Point defects in crystals that contain nitrogen and their maximum gap near the Fermi level and maximum atomic spin moment

The following table gives the maximum gap near the Fermi level and maximum atomic spin moment of 10 point defects in crystals that contain nitrogen, as calculated with PBEsol+D3 in SIESTA. Before these calculations, the structures were relaxed with PBEsol.

\begin{tabular}{lrrrr}
\hline
crystal & crystal structure & defect & max. gap near the Fermi level (eV) & max. spin moment of an atom (μB) \\
\hline
La2NCl3 & Ibam & Cl interstitial, cell of 25 atoms & 3.2 & 0.220 \\
Si5GeN8 & I-4 & Si vacancy (site 2 of 2), cell of 27 atoms & 2.6 & 0.524 \\
Al2GaN3 & Cm & Hg-doped, cell of 36 atoms & 2.4 & 0.234 \\
Si3N4 & P31c & N vacancy (site 2 of 4), cell of 27 atoms & 2.3 & 0.215 \\
AlN & wurtzite & N interstitial, −0.5\% biaxial strain in the (0001) plane, cell of 37 atoms & 2.2 & 0.586 \\
Si3Ge3N8 & Cc & O-doped, cell of 28 atoms & 1.7 & 0.422 \\
Al2Ga3InN6 & P3m1 & N vacancy (site 4 of 6), cell of 35 atoms & 1.1 & 0.157 \\
LiNO3 & R-3c & N vacancy, cell of 39 atoms & 1.1 & 0.375 \\
LaN3O6 & R3m & 16.7\% C & 1.0 & 0.585 \\
InAlN2 & Cm & Si-doped, +1\% biaxial strain in the (10-10) plane, cell of 32 atoms & 0.5 & 0.346 \\
\hline
\end{tabular}

Ordering the crystals by maximum atomic spin moment did not bring their maximum gap near the Fermi level into any evident pattern.